The table below gives the mean nearest-neighbour distance, effective hole mass, density and formation energy of 11 crystals of space group R-3m. All values were calculated with PBE in VASP 6.6.1.

```
crystal     mean nearest-neighbour distance (Å)  hole mass (mₑ)  density (g/cm³)  formation energy (eV/atom)
Hf5GeN8                                   2.094           0.625              9.9                       -1.27
BeAu4O6                                   1.987           1.286              8.8                       -0.38
Hf3PtS8                                   2.487           0.695              6.1                       -1.19
Sc4In3N7                                  2.285           0.426              6.1                       -0.94
Sc3Ga2N5                                  2.201           0.496              5.3                       -1.12
Sc2Al2InN5                                2.166           0.622              5.2                       -1.10
CaPbS2                                    2.903           0.342              5.1                       -1.34
NaCoO2                                    2.050           4.346              4.9                       -1.33
Mg4Zn3O7                                  2.138           1.133              4.9                       -2.11
Mg7Te6Se                                  2.946           0.356              4.7                       -0.86
GaP                                       2.309           0.204              4.0                       -0.29
```

The mean nearest-neighbour distance ranges from 1.987 Å for BeAu4O6 to 2.946 Å for Mg7Te6Se. In most cases, the crystals with a larger effective hole mass are those with a smaller mean nearest-neighbour distance. One exception is Hf3PtS8. Its effective hole mass is larger than that of Sc3Ga2N5 (0.695 mₑ against 0.496 mₑ), and still its mean nearest-neighbour distance, at 2.487 Å, is larger than that of Sc3Ga2N5, at 2.201 Å.